**Crystals of space group I-4m2, calculated density and lattice parameter a**

In the table below, 14 crystals of space group I-4m2 are listed together with their density and lattice parameter a, which were calculated with PBE+D3 using SIESTA. The mean atomic mass is determined by the formula alone and does not come from the calculations.

| crystal | density (g/cm³) | mean atomic mass (u) | a (Å) |
|---|---|---|---|
| AlIn2N3 | 5.90 | 49.8 | 3.4008 |
| Al2BAsP2 | 3.05 | 33.6 | 3.6684 |
| Zn7Se2S5 | 4.40 | 55.4 | 3.8990 |
| Al2GaAsP2 | 3.33 | 43.4 | 3.9415 |
| AlGa4As4P | 4.60 | 63.7 | 4.0248 |
| Ga3SbP2 | 4.62 | 65.5 | 4.0574 |
| Mg2CdHg2S5 | 4.88 | 72.2 | 4.1472 |
| Ga3SbAs2 | 5.19 | 80.1 | 4.1766 |
| Cd7Se2S5 | 4.95 | 78.9 | 4.2172 |
| GaIn2As3 | 5.29 | 87.4 | 4.2625 |
| Hg7Se2S5 | 7.47 | 123.0 | 4.2649 |
| ZnHg4Se5 | 7.31 | 126.3 | 4.3185 |
| AlIn2Sb3 | 5.09 | 103.7 | 4.5767 |
| ZnHg4Te5 | 7.21 | 150.6 | 4.6122 |

In this set, the lattice parameter a is largest for ZnHg4Te5 and smallest for AlIn2N3, with values of 4.6122 Å and 3.4008 Å. As a rule, the crystals with the higher mean atomic mass are also those with the larger lattice parameter a. This does not hold for AlIn2N3 and Al2BAsP2. The mean atomic mass of AlIn2N3 is higher (49.8 u against 33.6 u), but its lattice parameter a is smaller (3.4008 Å against 3.6684 Å).